This table lists the volume per atom, elastic constant C12, density and elastic constant C11 of 8 crystals that contain tin, as calculated with rev-vdW-DF2 in Quantum ESPRESSO.

| crystal | structure | volume per atom (Å³) | C12 (GPa) | density (g/cm³) | C11 (GPa) |
|---|---|---|---|---|---|
| SnCl4 | P-43m | 30.630 | 4 | 2.825 | 11 |
| SnO | P4/nmm | 17.954 | 85 | 6.229 | 93 |
| SnPb3O6 | R3 | 16.704 | 75 | 8.314 | 147 |
| ZnSnO2 | P4mm | 17.301 | 91 | 5.185 | 98 |
| SnI4 | P-43m | 45.823 | 4 | 4.539 | 9 |
| AlSnPS | P3m1 | 24.444 | 26 | 3.545 | 104 |
| SnBr4 | P-43m | 36.452 | 4 | 3.994 | 10 |
| SnSeS | P3m1 | 24.741 | 31 | 5.140 | 109 |

Where the elastic constant C12 is higher, the volume per atom tends to be smaller. Not every pair follows this. For SnO, the elastic constant C12 is higher than for SnPb3O6 (85 GPa against 75 GPa), but the volume per atom is larger (17.954 Å³ against 16.704 Å³). A mean elastic constant C12 of 84 GPa is found for the 3 crystals that contain oxygen, against 14 GPa for the others.